**Calculated formation energy, band gap, density and volume per atom of crystals that contain scandium**

Here we look at 13 crystals that contain scandium. For each one, the table gives the formation energy, band gap, density and volume per atom, calculated with optB88-vdW using CP2K 2026.2.

| crystal | structure | formation energy (eV/atom) | band gap (eV) | density (g/cm³) | volume per atom (Å³) |
|---|---|---|---|---|---|
| Sc2Al3GaN6 | Cm | -1.46 | 1.6 | 4.6 | 9.760 |
| Sc6TeSe5 | P3m1 | -1.49 | 0.0 | 4.6 | 23.630 |
| CaYScTe2Se2 | P2/m | -1.73 | 0.6 | 4.7 | 29.571 |
| Sc2Te2Se | R-3m | -1.50 | 0.3 | 5.0 | 28.066 |
| Sc2GeTe2Se2 | Imm2 | -1.03 | 0.4 | 5.0 | 27.104 |
| Sc4Te5Se | R-3m | -1.37 | 0.3 | 5.1 | 29.343 |
| ScInN2 | P3m1 | -0.95 | 1.4 | 5.1 | 15.297 |
| Sc2GeTe4 | R3m | -0.93 | 0.0 | 5.2 | 30.445 |
| YSc2InN4 | Pmmm | -1.53 | 0.7 | 5.7 | 12.781 |
| Sc2AlBi3 | P-6m2 | -0.33 | 0.0 | 7.3 | 28.322 |
| ScAuTe2 | P-3m1 | -0.67 | 0.0 | 7.8 | 26.590 |
| ScHfV2W2 | Imm2 | 0.00 | 0.0 | 11.1 | 17.316 |
| ScHfVW2Mo | Cm | -0.06 | 0.0 | 11.5 | 17.770 |

The formation energy runs from -1.73 eV/atom for CaYScTe2Se2 up to 0.00 eV/atom for ScHfV2W2. Crystals with a higher formation energy mostly have a higher density as well.

Sc2GeTe2Se2 and YSc2InN4 go against this. With -1.03 eV/atom, Sc2GeTe2Se2 has the higher formation energy (for YSc2InN4 it is -1.53 eV/atom), but the density of Sc2GeTe2Se2, 5.0 g/cm³, is lower than that of YSc2InN4, 5.7 g/cm³. If you take only the 5 crystals that contain selenium, their formation energy averages -1.42 eV/atom, compared with -0.74 eV/atom for the rest.